# The minimum optical phonon frequency, maximum zone-centre phonon frequency without LO shift, mean nearest-neighbour distance and density of crystals that contain cadmium

We calculated the minimum optical phonon frequency, maximum zone-centre phonon frequency without LO shift, mean nearest-neighbour distance and density of 8 crystals that contain cadmium. The calculations used MACE-MPA-0+D3(BJ) and were run in MACE.

| crystal | min. optical phonon at Γ (cm⁻¹) | max. phonon at Γ, no LO shift (cm⁻¹) | mean nearest-neighbour distance (Å) | density (g/cm³) |
|---|---|---|---|---|
| AlInCdO4 (R3m) | 70.8 | 653.15 | 2.00 | 6.07 |
| CdCu2GeTe4 (I-4) | 42.9 | 193.46 | 2.60 | 6.00 |
| Mg2ZnCd2S5 (Imm2) | 38.4 | 392.29 | 2.43 | 3.62 |
| ZnCdTe2 (P-4m2) | 34.8 | 169.33 | 2.71 | 5.67 |
| Cd2HgS3 (Imm2) | 29.2 | 276.55 | 2.55 | 5.64 |
| ZnCdHgTe3 (Cm) | 27.2 | 174.60 | 2.71 | 6.42 |
| Mg2Cd4Te3Se3 (P3m1) | 18.8 | 292.19 | 2.68 | 4.96 |
| Zn3Cd2HgTe6 (P3m1) | 17.4 | 185.11 | 2.72 | 6.03 |

In general, a larger mean nearest-neighbour distance goes with a lower maximum zone-centre phonon frequency without LO shift. Compare Zn3Cd2HgTe6 with ZnCdTe2. The mean nearest-neighbour distance is 2.72 Å for Zn3Cd2HgTe6 and 2.71 Å for ZnCdTe2. The maximum zone-centre phonon frequency without LO shift is 185.11 cm⁻¹ for Zn3Cd2HgTe6 and 169.33 cm⁻¹ for ZnCdTe2, so it is higher for the crystal with the larger mean nearest-neighbour distance. The mean nearest-neighbour distance is largest for Zn3Cd2HgTe6 (2.72 Å) and smallest for AlInCdO4 (2.00 Å). Some of these crystals exist only on paper. The calculations do not show whether all of them can be made.